This table gives the mean nearest-neighbour distance and density of states near the Fermi level of 10 crystals that contain copper. All values were calculated with r2SCAN using VASP.

| crystal | structure | mean nearest-neighbour distance (Å) | DOS within 0.2 eV of the Fermi level (states/eV per atom) |
|---|---|---|---|
| ZnCu3S4 | P-43m | 2.2535 | 0.666 |
| TaCu | WC type | 2.7725 | 0.582 |
| AlCu | P2/m | 2.5443 | 0.303 |
| CuAu2Sn | P-6m2 | 2.6630 | 0.330 |
| ThCu2 | P6/mmm | 2.7024 | 0.671 |
| Al3Cu2Ag2 | I4mm | 2.5883 | 0.186 |
| LaCu2Si2 | I4/mmm | 2.5755 | 0.270 |
| Cu3Sn2Bi3 | P4mm | 2.9359 | 0.456 |
| Al4CuRh | C2/m | 2.6118 | 0.279 |
| RbCu4S3 | P4/mmm | 2.4561 | 0.478 |

In this table I see no clear relation between the density of states near the Fermi level and the mean nearest-neighbour distance.